For 18 crystals that contain germanium, the table gives band gaps as calculated with HSE06@PBE in GPAW. The crystal structures were relaxed beforehand with another method, r2SCAN+rVV10. The mean atomic mass is not a result of the calculations but follows directly from the formula.

| crystal | structure | band gap (eV) | mean atomic mass (u) |
|---|---|---|---|
| GeH2 | P2_12_12_1 | 1.581 | 25 |
| Ca2GeSnF8 | P4mm | 4.685 | 35 |
| Ge2OF2 | C2/m | 4.078 | 40 |
| GeO | P4/nmm | 1.518 | 44 |
| GeSnO2 | P4/nmm | 1.309 | 56 |
| Ge3Sn5O8 | Imm2 | 0.782 | 59 |
| GeSnPb2F8 | P4mm | 4.373 | 63 |
| GeSnS2 | P4mm | 0.645 | 64 |
| Ge4Se3S | Pm | 1.444 | 70 |
| Ge4TeSeS2 | Pm | 0.939 | 70 |
| GeBi3SbS7 | P3m1 | 1.121 | 87 |
| GeSnSe2 | Pm | 1.051 | 87 |
| GeSn3Se4 | Pm | 0.909 | 93 |
| GeSnSb4Te8 | C2/m | 0.514 | 121 |
| Ge2BiSb3Te8 | Pm | 0.449 | 124 |
| GeBiSbTe4 | C2/m | 0.738 | 131 |
| Ge2Bi2Te5 | P-3m1 | 0.968 | 133 |
| GeSnBi4Te8 | C2/m | 0.852 | 146 |

The mean atomic mass and the band gap tend to move in opposite directions: a crystal whose mean atomic mass is higher usually has a smaller band gap. Against the trend, the band gap of Ge2Bi2Te5 (0.968 eV) is larger than that of GeSnS2 (0.645 eV), even though the mean atomic mass of Ge2Bi2Te5 is higher, 133 u against 64 u. Likewise, GeBi3SbS7 has a higher mean atomic mass than Ge3Sn5O8 (87 u vs. 59 u), and still the band gap of GeBi3SbS7, 1.121 eV, is larger than that of Ge3Sn5O8, 0.782 eV. Ca2GeSnF8 shows the largest band gap here (4.685 eV), Ge2BiSb3Te8 the smallest (0.449 eV).